For 10 platinum-doped crystals, density of states near the Fermi level, change in volume per atom and distance to the site's neighbours were calculated with PBEsol in VASP 6.6.1. The table sums up what came out.

```
crystal     crystal structure                      defect  DOS within 0.4 eV of the Fermi level (states/eV per atom)  change in volume (%)  mean distance to neighbours (Å)
Cd3Au              Cu3Au type  Pt-doped, cell of 32 atoms                                                      0.252                −0.776                             2.96
Pd                        fcc  Pt-doped, cell of 27 atoms                                                      1.731                 0.081                             2.74
Al2CuRu                  Cmme  Pt-doped, cell of 32 atoms                                                      0.485                 0.861                             2.70
AlCu                     R-3m  Pt-doped, cell of 32 atoms                                                      0.325                 0.456                             2.69
NiTe2               CdI2 type  Pt-doped, cell of 27 atoms                                                      0.507                 1.393                             2.66
BaHfAl6Ni4             P6/mmm  Pt-doped, cell of 36 atoms                                                      0.581                 1.082                             2.60
MnCo2Si               Heusler  Pt-doped, cell of 32 atoms                                                      0.390                 2.257                             2.51
LaNi2Ge2               I4/mmm  Pt-doped, cell of 25 atoms                                                      0.718                 1.307                             2.50
CoNi3Si4                   R3  Pt-doped, cell of 32 atoms                                                      0.328                 2.363                             2.50
OsB2                     Pmmn  Pt-doped, cell of 24 atoms                                                      0.273                 1.022                             2.24
```

For distance to the site's neighbours, the range runs from 2.24 Å for Pt-doped OsB2 up to 2.96 Å for Pt-doped Cd3Au. Sorting by change in volume per atom mostly sorts by distance to the site's neighbours in reverse: crystals with a larger change in volume per atom generally show a smaller distance to the site's neighbours. Pt-doped NiTe2 goes against this: its change in volume per atom is larger than that of Pt-doped OsB2 (1.393 % against 1.022 %), yet its distance to the site's neighbours is larger (2.66 Å against 2.24 Å).